## Crystals of space group Cm: band gaps

The band gaps shown for the following 12 crystals of space group Cm were obtained by calculation, with HSE06 as the method and the unnamed code as the code. Structural relaxation was done beforehand, with PBE. Mean atomic masses are derived from the formulas and are not outputs of the calculations.

```
crystal,mean atomic mass (u),band gap (eV)
W2MoN3,84,0.0
GaInAsN,68,0.0
Al2Sb6PN7,57,0.0
MgZn3O4,36,3.0
SiC11,13,3.1
Cd7HgSe2S6,84,1.6
LaScTa2S8,67,1.5
Zn5CdO6,45,2.0
Al4SbAs2P,51,1.6
Ta3MoO8,64,0.0
Sc2AlGaN4,30,2.2
HfTiO4,48,4.7
```

As a rule, the mean atomic mass is lower where the band gap is larger, though the trend is not strict. Compare Cd7HgSe2S6 with Al2Sb6PN7: the band gap is 1.6 eV for Cd7HgSe2S6 and 0.0 eV for Al2Sb6PN7, so Cd7HgSe2S6 has the larger band gap. Its mean atomic mass, however, is higher, 84 u against 57 u. The 4 crystals that contain nitrogen have a mean band gap of 0.6 eV, while the others have a mean of 2.2 eV.